For 6 crystals that contain chlorine I computed the minimum direct gap and mean nearest-neighbour distance with BLYP in SIESTA, and the results are collected in the table below.

```
crystal           minimum direct gap (eV)  mean nearest-neighbour distance (Å)
Li2AgCl3 (C2/m)                     3.317                                2.644
SnHClO (Pmm2)                       1.553                                1.840
Cs3ScCl6 (Fm-3m)                    3.971                                2.908
K3ScCl6 (Fm-3m)                     3.875                                2.825
Zn2PCl (P-4m2)                      0.578                                2.508
Rb3ScCl6 (Fm-3m)                    3.930                                2.863
```

The mean nearest-neighbour distance spans from 1.840 Å for SnHClO up to 2.908 Å for Cs3ScCl6. As a rough rule in this table, the minimum direct gap is larger for crystals whose mean nearest-neighbour distance is larger, although not every pair follows it.

The trend breaks for Zn2PCl relative to SnHClO, where a larger mean nearest-neighbour distance (2.508 Å rather than 1.840 Å) comes with a minimum direct gap that is smaller, namely 0.578 eV rather than 1.553 eV. Along K3ScCl6 2.825 Å, Rb3ScCl6 2.863 Å, Cs3ScCl6 2.908 Å, where a single element is replaced by the next one down its group, the mean nearest-neighbour distance grows steadily.